The maximum atomic spin moment and gap between filled and empty levels of 6 point defects in crystals that contain chlorine were determined by RPBE calculations in SIESTA and are presented below. Prior to these calculations, all structures had been relaxed using PBEsol.

```
crystal        crystal structure                                                                 defect  max. spin moment of an atom (μB)  gap between filled and empty levels (eV)
K2BrCl                      R-3m                                           Br vacancy, cell of 27 atoms                               0.1                                     0.022
Cs3Rb3IBr2Cl3               Cmm2  Cs vacancy (next to 2 Br, 4 Cl, 4 Cs, 2 I and 2 Rb), cell of 35 atoms                               0.2                                     0.000
PbCl2                          –                                                        12.5% Te, sheet                               0.6                                     0.000
Cs4IClF2                    P4/m                                             Te-doped, cell of 32 atoms                               0.8                                     0.442
CdHClO                    P6_3mc                                            H vacancy, cell of 31 atoms                               0.9                                     0.464
LuYCl6                         –                                       S-doped, sheet, cell of 32 atoms                               0.9                                     0.937
```

A larger gap between filled and empty levels is, for the most part, accompanied by a larger maximum atomic spin moment. A counterexample is given by the Br vacancy in K2BrCl and PbCl2 with 12.5% Te. With a gap between filled and empty levels of 0.022 eV, the Br vacancy in K2BrCl exceeds PbCl2 with 12.5% Te (0.000 eV) in this respect, but its maximum atomic spin moment, 0.1 μB, is smaller than the 0.6 μB found for PbCl2 with 12.5% Te.